For 10 point defects in crystals that contain oxygen, we worked out the defect formation energy and maximum gap near the Fermi level. The method was PBE, and the program was CP2K 2026.2. The table shows the values.

```
crystal    crystal structure                                             defect  defect formation energy (eV)  max. gap near the Fermi level (eV)
YSc3O6                    R3         Sc vacancy (site 1 of 3), cell of 39 atoms                         12.96                                3.79
ZrHfO4                    Pc                  Li interstitial, cell of 25 atoms                          1.22                                3.71
LiTaO3                   R3c                Li-on-Ta antisite, cell of 40 atoms                         13.68                                3.53
CdAl2O4               spinel                   H interstitial, cell of 29 atoms                          2.63                                2.46
HfO2                  P2_1/c                  Hf interstitial, cell of 25 atoms                         16.62                                2.29
Mg2ZnO3                 C2/m          O vacancy (site 1 of 2), cell of 35 atoms                          5.34                                2.25
HfTi3O8                P-4m2  Hf-on-Ti antisite (site 2 of 2), cell of 48 atoms                         −1.54                                2.15
Li2TaNbO6                 R3                       Ta vacancy, cell of 39 atoms                         17.55                                1.90
BiVO4                   Pbcn                 Bi-on-V antisite, cell of 48 atoms                          7.95                                1.85
Ca2Pt3O8                R-3m                  Cu interstitial, cell of 27 atoms                          2.13                                0.66
```

Of all the crystals, the Sc vacancy in YSc3O6 has the largest maximum gap near the Fermi level (3.79 eV). The Cu interstitial in Ca2Pt3O8 has the smallest maximum gap near the Fermi level (0.66 eV). Looking at the maximum gap near the Fermi level and the defect formation energy together, we find no clear relation between them. The Hf interstitial in HfO2 and the O vacancy in Mg2ZnO3 have almost the same maximum gap near the Fermi level, 2.29 eV and 2.25 eV. But their defect formation energy is clearly different: 16.62 eV for the Hf interstitial in HfO2 and 5.34 eV for the O vacancy in Mg2ZnO3.

We only look at neutral defects. Their energies refer to exchange of atoms with the pure elements.